# Computed distance to the site's neighbours and change in volume per atom for point defects in crystals that contain silver

Using UPET, the distance to the site's neighbours and change in volume per atom were calculated at the PET-OMAD-S level for 7 point defects in crystals that contain silver, and the values are summarised in the following table.

| crystal | crystal structure | defect | mean distance to neighbours (Å) | change in volume (%) |
|---|---|---|---|---|
| Ag5Pb2O6 | P-31m | Cu-doped, cell of 26 atoms | 1.95 | −1.76 |
| GaInCuAgSe4 | I-4 | Zn-doped, cell of 32 atoms | 2.46 | −1.84 |
| AlGaAg2Te4 | I-4 | Ge-doped, cell of 32 atoms | 2.71 | 0.63 |
| Al5Ag | C2/m | Pd-doped, cell of 36 atoms | 2.80 | −1.03 |
| Ag2Au2PdSb | P-4m2 | 25% Cd | 2.83 | 0.99 |
| Ag | fcc | 3.7% Ba | 3.01 | 5.12 |
| Ag3Sb | Pmm2 | Cd-doped, cell of 32 atoms | 3.03 | 0.94 |

The largest distance to the site's neighbours in the table is that of Cd-doped Ag3Sb (3.03 Å), and the smallest is that of Cu-doped Ag5Pb2O6 (1.95 Å). The distance to the site's neighbours and the change in volume per atom broadly increase together across the table. The comparison of Zn-doped GaInCuAgSe4 with Cu-doped Ag5Pb2O6 runs counter to this trend. Although Zn-doped GaInCuAgSe4 has the larger distance to the site's neighbours of the two (2.46 Å against 1.95 Å), its change in volume per atom is smaller (−1.84 % against −1.76 %).